### Films that contain oxygen: surface energy and mean nearest-neighbour distance

Below are 20 films that contain oxygen. For each, surface energy and mean nearest-neighbour distance were computed with rigid-ion Morse in LAMMPS.

| crystal | crystal structure | film | surface energy (J/m²) | mean nearest-neighbour distance (Å) |
|---|---|---|---|---|
| BaSrO2(110) | P4/mmm | 8.0 Å | 0.54 | 2.612 |
| Ba2TiO4(001) | I4/mmm | 13.5 Å | 0.63 | 2.211 |
| Li2O(111) | antifluorite | 5.3 Å | 0.65 | 1.989 |
| MgTiO3(001) | C2/m | 5.9 Å | 1.06 | 1.889 |
| MgGeO3(001) | C2/m | 5.9 Å | 1.18 | 1.846 |
| Mg2SnO4(010) | Pbam | 9.8 Å | 1.22 | 1.970 |
| MgSiO3(100) | C2/m | 15.5 Å | 1.23 | 1.757 |
| ZnO(110) | zinc blende | 8.1 Å | 1.29 | 1.924 |
| Ca2Ge3O8(110) | C2/m | 15.4 Å | 1.31 | 1.875 |
| SnSiO4(100) | P-42_1m | 9.1 Å | 1.50 | 1.728 |
| Ca2SnO4(100) | Pbam | 5.7 Å | 1.72 | 2.103 |
| Sr2ZrSnO6(100) | I4/m | 8.7 Å | 1.76 | 2.120 |
| TiNiO3(10-11) | R-3 | 8.4 Å | 1.77 | 1.858 |
| ZrTiO4(010) | P2_12_12 | 5.1 Å | 1.83 | 1.910 |
| MgSnO3(11-20) | R-3 | 8.0 Å | 1.92 | 1.983 |
| TiSiO4(100) | Cmmm | 12.6 Å | 1.93 | 1.789 |
| SnO2(100) | rutile | 9.7 Å | 2.20 | 2.001 |
| Al2O3(0001) | R-3c | 10.8 Å | 2.74 | 1.762 |
| Mg3Zn2O5(100) | C2/m | 17.3 Å | 2.78 | 2.032 |
| Mg4NiO5(100) | C2/m | 12.8 Å | 2.86 | 2.022 |

The mean nearest-neighbour distance does not follow the surface energy in any clear way. The surface energy of Mg4NiO5(100) is the highest here, at 2.86 J/m². That of BaSrO2(110) is the lowest, at 0.54 J/m².